Scope: 9 films with (11-20) faces. Quantities: mean nearest-neighbour distance and surface energy. All were calculated with RPBE in SIESTA 5.4.2.

| crystal | crystal structure | film | mean nearest-neighbour distance (Å) | surface energy (J/m²) |
|---|---|---|---|---|
| CsLaNF(11-20) | R3m | 7.7 Å | 2.4904 | 0.5 |
| InBP2(11-20) | R3m | 3.7 Å | 2.0816 | 0.0 |
| Li3GaIn(11-20) | R3m | 9.2 Å | 2.7797 | 0.6 |
| CoAg(11-20) | WC type | 4.1 Å | 2.5132 | 1.1 |
| Si2Pb(11-20) | P3m1 | 6.3 Å | 2.5595 | 0.5 |
| MgSnAs2(11-20) | R3m | 4.3 Å | 2.6023 | 0.3 |
| GaAlP2(11-20) | R3m | 3.9 Å | 2.3345 | 0.6 |
| Al2PN(11-20) | R3m | 3.4 Å | 1.9532 | 0.4 |
| TiMoN2(11-20) | P-6m2 | 3.5 Å | 1.9902 | 1.3 |

The mean nearest-neighbour distance does not follow the surface energy in any clear way in this set. TiMoN2(11-20) has the highest surface energy in the table, at 1.3 J/m². InBP2(11-20) has the lowest, at 0.0 J/m². The 3 crystals that contain phosphorus have a mean surface energy of 0.3 J/m². The others average 0.7 J/m².